We calculate the density of states near the Fermi level and mean nearest-neighbour distance of 11 crystals that contain gallium with PBE+D3, using CP2K 2026.2, and collect the results below.

```
crystal,structure,DOS within 0.2 eV of the Fermi level (states/eV per atom),mean nearest-neighbour distance (Å)
GaAuTe2,R-3m,0.501,2.8969
Ga2AsN,P3m1,0.145,2.1112
Al2Ga3Sb3N2,Imm2,0.151,2.1789
AlGaSbN,Pmm2,0.307,2.1494
Ga2TeSe2,R-3m,0.292,2.6210
LaGa3Cu,I-4m2,0.265,2.6670
GaN,WC type,0.279,2.1781
Ga2AsN,R3m,0.133,2.1130
Al2Ga,I4/mmm,0.397,2.8264
Ga2InSbN2,P3m1,0.232,2.1427
Al3GaAs2N2,R3m,0.161,2.0769
```

Crystals with a larger mean nearest-neighbour distance mostly have a higher density of states near the Fermi level as well. Compare LaGa3Cu and AlGaSbN. The mean nearest-neighbour distance of LaGa3Cu is larger, 2.6670 Å against 2.1494 Å, yet its density of states near the Fermi level of 0.265 states/eV per atom is lower than the 0.307 states/eV per atom of AlGaSbN.

The pair of Al2Ga3Sb3N2 and Ga2InSbN2 likewise runs against the trend. Although Al2Ga3Sb3N2 has a larger mean nearest-neighbour distance (2.1789 Å, against 2.1427 Å), its density of states near the Fermi level is lower, at 0.151 states/eV per atom compared with 0.232 states/eV per atom for Ga2InSbN2. Al2Ga3Sb3N2 and AlGaSbN have nearly the same mean nearest-neighbour distance, 2.1789 Å and 2.1494 Å, but clearly different densities of states near the Fermi level, 0.151 states/eV per atom and 0.307 states/eV per atom.